## Table: density, elastic constant C11 and mean nearest-neighbour distance for crystals that contain hydrogen

Below are the density, elastic constant C11 and mean nearest-neighbour distance of 7 crystals that contain hydrogen. None of these numbers comes from experiment. They were all calculated in CP2K 2026.2 at the PBE+D3 level.

| crystal | structure | density (g/cm³) | C11 (GPa) | mean nearest-neighbour distance (Å) |
|---|---|---|---|---|
| H4NF | P6_3mc | 1.02 | 43 | 1.1495 |
| AlH3 | Fd-3m | 1.10 | 71 | 1.7121 |
| K4HF3 | P4/mmm | 2.24 | 43 | 2.6949 |
| GaH3 | Fd-3m | 2.42 | 65 | 1.7488 |
| K4HI3 | P4/mmm | 2.75 | 18 | 3.1624 |
| CsRbH2 | R-3m | 3.06 | 19 | 3.0753 |
| LiAgH2 | R-3m | 4.72 | 65 | 1.7660 |

Start with the extremes. AlH3 has the highest elastic constant C11 in the table, at 71 GPa. K4HI3 has the lowest, at 18 GPa. Now compare elastic constant C11 and mean nearest-neighbour distance. Crystals with a higher elastic constant C11 mostly have a smaller mean nearest-neighbour distance. This is a tendency, not a strict rule. Not every pair follows the trend. For GaH3 the elastic constant C11 is 65 GPa and the mean nearest-neighbour distance is 1.7488 Å. For H4NF they are 43 GPa and 1.1495 Å. So GaH3 has the higher elastic constant C11, but its mean nearest-neighbour distance is larger.